# Calculated electron affinity and mean nearest-neighbour distance of films with (010) faces that contain arsenic

Listed below are 13 films with (010) faces that contain arsenic with their electron affinity and mean nearest-neighbour distance, all calculated with PBE using VASP.

| crystal | crystal structure | film | electron affinity (eV) | mean nearest-neighbour distance (Å) |
|---|---|---|---|---|
| Al6As5P(010) | Cm | 6.0 Å | 5.04 | 2.4325 |
| Al4GaSb4As(010) | Cm | 6.5 Å | 4.80 | 2.6046 |
| TaNbAsP(010) | Imm2 | 3.4 Å | 4.75 | 2.4584 |
| Ga4As3P(010) | Cm | 6.0 Å | 4.72 | 2.4262 |
| B2AsN(010) | Cm | 8.4 Å | 4.25 | 1.6170 |
| GaInSbAs(010) | Pmm2 | 11.0 Å | 4.20 | 2.6408 |
| Ga3AsP2(010) | Imm2 | 11.8 Å | 4.12 | 2.3856 |
| Al2GaAs3(010) | – | 12 Å, As at the surface | 4.08 | 2.4682 |
| Al5Ga5In5Sb6As9(010) | – | 10 Å, Sb at the surface | 4.08 | 2.5415 |
| Ga4InSb2As3(010) | Imm2 | 4.3 Å | 4.06 | 2.5188 |
| AlGaInAs3(010) | Cm | 8.3 Å | 3.86 | 2.5009 |
| Al4As3F3(010) | Cm | 7.9 Å | 3.79 | 2.0581 |
| ZnAs(010) | Pbca | 3.7 Å | 3.60 | 2.4335 |

The table shows no clear relation between the electron affinity and the mean nearest-neighbour distance. The values of mean nearest-neighbour distance span from 2.6408 Å for GaInSbAs(010) down to 1.6170 Å for B2AsN(010).